# Computed volume per atom and density for a set of crystals that contain phosphorus

We compute the volume per atom and density of 13 crystals that contain phosphorus with SevenNet-0, using SevenNet 0.13.0, and collect the results in the table below. The mean atomic mass column reflects the composition only and is not a result of the calculations.

```json
[
  {"crystal": "TaNbMoP3 (Amm2)", "volume per atom (Å³)": 15.455, "density (g/cm³)": 8.286, "mean atomic mass (u)": 77.12},
  {"crystal": "Ti2NbMn3P6 (P-31m)", "volume per atom (Å³)": 14.706, "density (g/cm³)": 5.075, "mean atomic mass (u)": 44.94},
  {"crystal": "In5As2P3 (R3m)", "volume per atom (Å³)": 27.595, "density (g/cm³)": 4.915, "mean atomic mass (u)": 81.69},
  {"crystal": "GaInAsP (Pmm2)", "volume per atom (Å³)": 24.836, "density (g/cm³)": 4.855, "mean atomic mass (u)": 72.61},
  {"crystal": "GaIn4AsP4 (R3m)", "volume per atom (Å³)": 25.859, "density (g/cm³)": 4.674, "mean atomic mass (u)": 72.78},
  {"crystal": "La2Ga2SbAsP2 (Pmm2)", "volume per atom (Å³)": 30.625, "density (g/cm³)": 4.581, "mean atomic mass (u)": 84.49},
  {"crystal": "ZnCdGe2P4 (I-4)", "volume per atom (Å³)": 21.816, "density (g/cm³)": 4.253, "mean atomic mass (u)": 55.87},
  {"crystal": "Al2InAs2P (I-4m2)", "volume per atom (Å³)": 24.320, "density (g/cm³)": 3.978, "mean atomic mass (u)": 58.27},
  {"crystal": "AlGa3P4 (Pmm2)", "volume per atom (Å³)": 20.879, "density (g/cm³)": 3.579, "mean atomic mass (u)": 45.01},
  {"crystal": "Nb2VPO10 (Pm)", "volume per atom (Å³)": 14.201, "density (g/cm³)": 3.572, "mean atomic mass (u)": 30.55},
  {"crystal": "CaYPS (P4/mmm)", "volume per atom (Å³)": 23.019, "density (g/cm³)": 3.463, "mean atomic mass (u)": 48.00},
  {"crystal": "AlGa2P3 (Imm2)", "volume per atom (Å³)": 20.882, "density (g/cm³)": 3.437, "mean atomic mass (u)": 43.23},
  {"crystal": "Al5As4P (I-4)", "volume per atom (Å³)": 22.935, "density (g/cm³)": 3.371, "mean atomic mass (u)": 46.56}
]
```

Of all entries, La2Ga2SbAsP2 shows the largest volume per atom, at 30.625 Å³, while Nb2VPO10 shows the smallest volume per atom, at 14.201 Å³. A larger volume per atom mostly goes with a higher mean atomic mass in this set.

The trend does not hold for CaYPS and TaNbMoP3. Although the volume per atom of CaYPS is larger (23.019 Å³ against 15.455 Å³), its mean atomic mass is lower (48.00 u against 77.12 u). For the 3 entries that contain niobium, the average volume per atom comes to 14.787 Å³, while the remaining entries average 24.277 Å³.